For 10 films with (110) faces, the mean nearest-neighbour distance, work function and surface energy were calculated with r2SCAN in VASP and are given in the table.

```
crystal	crystal structure	film	mean nearest-neighbour distance (Å)	work function (eV)	surface energy (J/m²)
VWGe4(110)	C2/m	9.1 Å	2.61	4.919	1.6
SrB6(110)	Pm-3m	8.9 Å	1.87	4.913	3.0
TiFe(110)	CsCl type	8.2 Å	2.48	4.597	2.9
Al4Cu(110)	I4/mmm	8.0 Å	2.63	4.457	1.2
LiPd2Ge(110)	Heusler	4.2 Å	2.60	4.022	0.9
Nb2Cr2CN(110)	P4mm	6.4 Å	2.04	3.994	2.0
TiTaC2(110)	P4/mmm	8.8 Å	2.13	3.794	1.6
LuAu(110)	CsCl type	12.3 Å	2.97	3.619	1.2
Th(110)	fcc	5.3 Å	3.45	3.008	1.3
NbN(110)	I4_1md	4.1 Å	2.08	2.762	2.8
```

The tendency is clear but not strict: a larger mean nearest-neighbour distance usually means a lower surface energy. The tendency fails for Th(110) and LiPd2Ge(110). Although Th(110) has the larger mean nearest-neighbour distance (3.45 Å against 2.60 Å), its surface energy is higher (1.3 J/m² against 0.9 J/m²). The trend fails for TiFe(110) and Nb2Cr2CN(110) as well: although TiFe(110) has the larger mean nearest-neighbour distance of the two (2.48 Å, compared with 2.04 Å for Nb2Cr2CN(110)), its surface energy of 2.9 J/m² is higher than the 2.0 J/m² of Nb2Cr2CN(110).